For 7 crystals of space group P4/nmm that contain fluorine, the formation energy, density and lattice parameter a were calculated with PBE+D3(BJ) using GPAW, and the results are collected in the following table.

```
crystal   formation energy (eV/atom)  density (g/cm³)  a (Å)
SrSbSe2F                       −1.75            5.421   4.07
SrBiS2F                        −1.92            5.588   4.03
BaLiTeF                        −2.36            4.996   4.48
BaBiS2F                        −1.87            5.814   4.14
BaSnF4                         −3.13            5.249   4.40
BaAgTeF                        −1.98            6.650   4.52
BaCuTeF                        −1.93            6.391   4.39
```

On the whole, the lattice parameter a runs against the formation energy, with crystals of higher formation energy mostly showing a smaller lattice parameter a. Comparing BaAgTeF with BaSnF4 shows a departure from the tendency: BaAgTeF has the higher formation energy (−1.98 eV/atom versus −3.13 eV/atom) but the larger lattice parameter a (4.52 Å versus 4.40 Å).